Here are formation energy and density of states near the Fermi level for 11 crystals of four elements. Every value was calculated with PBEsol, using VASP. Whether every crystal here can be made is not something these calculations show. Some are known only on paper.

```
crystal              formation energy (eV/atom)  DOS within 0.2 eV of the Fermi level (states/eV per atom)
Nd2AlFeO6 (Fm-3m)                        −2.824                                                       1.80
Fe3NiCuPt (Pm)                            0.009                                                       0.89
AlNi2AgTe4 (I-42m)                       −0.111                                                       0.64
HfTaV2Si4 (Pmmm)                         −0.353                                                       0.59
RbAlCuN2 (P-4m2)                         −0.207                                                       0.52
In2Ni3Cu3Sb2 (Pmm2)                      −0.045                                                       0.37
TiTaVC3 (P3m1)                           −0.711                                                       0.33
ZrHfCN (P3m1)                            −1.344                                                       0.31
GaCu2Si2B (P-6m2)                         0.612                                                       0.27
Sr2HfTaO6 (I4/m)                         −3.224                                                       0.21
Lu2Al2SiGe (Imm2)                        −0.515                                                       0.18
```

Density of states near the Fermi level and formation energy show no clear relation here. GaCu2Si2B has the highest formation energy here (0.612 eV/atom), and Sr2HfTaO6 the lowest (−3.224 eV/atom). The 4 crystals that contain copper have a mean formation energy of 0.092 eV/atom, the others one of −1.297 eV/atom.